Listed: 18 crystals of space group P6_3/mmc, with their volume per atom and density from PBE calculations in the unnamed code. The mean atomic mass is not a calculated result. It follows from the formula.

\begin{tabular}{lrrr}
\hline
crystal & mean atomic mass (u) & volume per atom (Å³) & density (g/cm³) \\
\hline
RbCl3 & 47.95 & 30.85 & 2.6 \\
TiAl & 37.42 & 23.93 & 2.6 \\
CaInH3 & 31.58 & 14.08 & 3.7 \\
CaYI3 & 101.94 & 43.26 & 3.9 \\
Si3Ge2 & 45.90 & 16.87 & 4.5 \\
Na2Hg & 82.19 & 28.71 & 4.8 \\
V2AlC & 35.22 & 12.00 & 4.9 \\
RuSi3 & 46.33 & 13.72 & 5.6 \\
SnO & 67.35 & 19.74 & 5.7 \\
Mg3Re & 64.78 & 18.02 & 6.0 \\
BaZr2 & 106.59 & 29.43 & 6.0 \\
BaMo3 & 106.30 & 27.97 & 6.3 \\
SnSe3 & 88.91 & 23.16 & 6.4 \\
Co2Si & 48.65 & 10.68 & 7.6 \\
AlTl3 & 160.03 & 28.47 & 9.3 \\
Mo2Bi & 133.63 & 20.88 & 10.6 \\
CoRu2 & 87.02 & 12.95 & 11.2 \\
Ir2Ru3 & 137.53 & 14.11 & 16.2 \\
\hline
\end{tabular}

The 3 crystals that contain ruthenium have a mean density of 11.0 g/cm³, the others one of 5.7 g/cm³. In most cases, the crystal with the higher density also has the higher mean atomic mass. Counterexample: Co2Si and CaYI3. Density: 7.6 g/cm³ and 3.9 g/cm³. Mean atomic mass: 48.65 u and 101.94 u. So Co2Si has the higher density and yet the lower mean atomic mass. Density is mean atomic mass over volume per atom. For CaYI3 the denominator is 43.26 Å³, for Co2Si it is 10.68 Å³, and this difference outweighs the heavier atoms of CaYI3. Hence CaYI3 is less dense than Co2Si. Another exception follows from the values. Density: V2AlC 4.9 g/cm³, RbCl3 2.6 g/cm³. Mean atomic mass: V2AlC 35.22 u, RbCl3 47.95 u. Thus V2AlC has the higher density of the two, while its mean atomic mass is lower. RbCl3 has the heavier atoms but is still the less dense of the two. The reason is that its atoms take up more room: 30.85 Å³ per atom against 12.00 Å³ for V2AlC. Density is the mean atomic mass divided by the volume per atom, so the larger volume outweighs the heavier atoms.